# Computed minimum direct gap and volume per atom for a set of crystals of space group P2_12_12_1

Here you find 9 crystals of space group P2_12_12_1 with their minimum direct gap and volume per atom, each calculated with PBEsol in VASP.

| crystal | minimum direct gap (eV) | volume per atom (Å³) |
|---|---|---|
| La2WO6 | 3.33 | 14.59 |
| SeO2 | 3.28 | 14.56 |
| TeO2 | 2.97 | 14.93 |
| Rb2PbO2 | 2.46 | 24.58 |
| Na2SnO2 | 2.35 | 16.34 |
| LuAgSe2 | 0.99 | 22.88 |
| NaAs | 0.64 | 23.87 |
| LaAgSe2 | 1.60 | 26.40 |
| NbSe2F | 0.53 | 23.89 |

The volume per atom and the minimum direct gap mostly move in opposite directions: where the volume per atom is larger, the minimum direct gap is usually smaller. Rb2PbO2 does not fit this tendency: its volume per atom is larger than that of LuAgSe2 (24.58 Å³ against 22.88 Å³), yet its minimum direct gap is larger, 2.46 eV against 0.99 eV. If you average the volume per atom over the 5 crystals that contain oxygen, you get 17.00 Å³. For the remaining crystals you get 24.26 Å³. Of all entries, LaAgSe2 shows the largest volume per atom (26.40 Å³) and SeO2 the smallest (14.56 Å³).